Calculated values of bulk modulus, electronic permittivity and transverse speed of sound for 7 crystals that contain chlorine follow. Method: PBE. Program: VASP.

```
crystal,structure,bulk modulus (GPa),electronic relative permittivity,transverse speed of sound (km/s)
TlCl,CsCl type,22,5.061,1.081
CsRbHfCl6,F-43m,9,2.717,1.163
CsRbTiCl6,F-43m,10,3.014,1.303
K3TlCl4,Pm-3m,17,2.783,1.726
CsK3Cl4,Pm-3m,15,2.301,1.874
KCl,rock salt,16,2.285,2.202
Na4BrCl3,Pm-3m,23,2.569,2.376
```

The highest electronic permittivity belongs to TlCl, at 5.061. The lowest electronic permittivity belongs to KCl, at 2.285. A higher transverse speed of sound mostly goes with a lower electronic permittivity in this table. Compare CsRbTiCl6 and CsRbHfCl6: transverse speed of sound 1.303 km/s against 1.163 km/s, electronic permittivity 3.014 against 2.717. Despite the higher transverse speed of sound, CsRbTiCl6 has the higher electronic permittivity. Mean electronic permittivity: 2.456 for the 3 crystals that contain potassium, 3.340 for the rest.